The table below lists the net spin moments per atom of 8 crystals of two elements, as calculated with LAK in VASP 6.6.1. The geometries were not relaxed with the method used here but beforehand with PBEsol. The mean atomic mass needs no calculation of this kind, since it follows from the formula alone.

| crystal | net moment per atom (μB) | mean atomic mass (u) |
|---|---|---|
| MnO2 (Pnnm) | 0.00 | 29 |
| CoAu (P4/mmm) | 0.97 | 128 |
| FeTe (NiAs type) | 1.15 | 92 |
| EuTl2 (P6_3/mmc) | 2.35 | 187 |
| NbCo2 (CdI2 type) | 1.11 | 70 |
| CoIr (R-3m) | 0.00 | 126 |
| MnPt (P4/mmm) | 0.00 | 125 |
| TiAu (Pmma) | 0.53 | 122 |

Ordering the crystals by net spin moment per atom does not bring any evident order to their mean atomic mass.